The table lists the gap between filled and empty levels and maximum atomic spin moment of 14 point defects in crystals that contain titanium, calculated with SCAN in VASP 6.6.1. These calculations start from structures that had already been relaxed with PBEsol.

```
crystal    crystal structure                             defect  gap between filled and empty levels (eV)  max. spin moment of an atom (μB)
Hf3TiO8                I-42m   F interstitial, cell of 25 atoms                                      1.80                              0.47
SrTiO3      cubic perovskite   H interstitial, cell of 41 atoms                                      1.00                              0.35
TiGeO3                     –  Li-doped, sheet, cell of 30 atoms                                      0.97                              0.33
ZrHfTi2O8                 Pm         Sb-doped, cell of 24 atoms                                      0.84                              0.24
Sr2TiO4               I4/mmm         Bi-doped, cell of 35 atoms                                      0.55                              0.23
BaTiB2O6                 R-3         Sb-doped, cell of 40 atoms                                      0.37                              0.31
MgTiB2O6                 R-3        B vacancy, cell of 39 atoms                                      0.25                              0.61
HfTiO4              P2_12_12       Hf vacancy, cell of 23 atoms                                      0.03                              0.64
BaSrTi2O6                 Pm                              25% V                                      0.00                              0.84
Ba2HfTiO6               Pmm2                            16.7% N                                      0.00                              0.59
TiSiO4                    C2         Ta-doped, cell of 36 atoms                                      0.00                              0.21
Ba2TiSnO6              Fm-3m       Ba vacancy, cell of 29 atoms                                      0.00                              0.14
Sr2HfTiO6               I4/m                            16.7% N                                      0.00                              0.56
MgTiO3                   R-3         Al-doped, cell of 40 atoms                                      0.00                              0.15
```

No clear trend links the gap between filled and empty levels to the maximum atomic spin moment among these crystals.